Results for crystals that contain barium, mean nearest-neighbour distance and density

The table lists the mean nearest-neighbour distance and density of 15 crystals that contain barium. All values were calculated with PBE in CP2K 2026.2.

| crystal | structure | mean nearest-neighbour distance (Å) | density (g/cm³) |
|---|---|---|---|
| Ba2SbI | P4/mmm | 3.52 | 4.724 |
| BaSrPb2 | Amm2 | 3.39 | 6.528 |
| BaCa2As2 | Cmc2_1 | 3.03 | 3.857 |
| Ba3Y2S6 | I4/mmm | 2.75 | 3.792 |
| BaHF | half-Heusler | 2.73 | 4.191 |
| BaSrF4 | R-3m | 2.59 | 4.385 |
| BaSrCaReS6 | I-4 | 2.56 | 4.349 |
| BaSrZrSnO6 | Pmm2 | 2.26 | 5.968 |
| Ba3Hf2TaO9 | P4/mmm | 2.25 | 8.362 |
| BaZrHfSnO6 | R3m | 2.17 | 6.892 |
| Ba2SrTi3O9 | Cmmm | 2.16 | 5.577 |
| Ba2HfTiO6 | Amm2 | 2.15 | 6.949 |
| BaNb2Al2Pb3O12 | I4mm | 2.12 | 7.683 |
| BaTa3O6 | R3m | 2.12 | 10.150 |
| BaHfFe2O6 | R3 | 2.04 | 6.821 |

At the top of the range in density stands BaTa3O6, with 10.150 g/cm³. At the bottom stands Ba3Y2S6, with 3.792 g/cm³. In most cases, a larger mean nearest-neighbour distance goes with a lower density. Exceptions may occur.

One exception is BaSrPb2 compared with BaSrCaReS6: BaSrPb2 has the larger mean nearest-neighbour distance of the two (3.39 Å against 2.56 Å), yet its density is higher (6.528 g/cm³ against 4.349 g/cm³). Of these crystals, 8 contain oxygen. Their mean density is 7.300 g/cm³. For the others, it is 4.547 g/cm³.

Volumes calculated with PBE are usually slightly larger than measured ones. As a result, densities are slightly too low.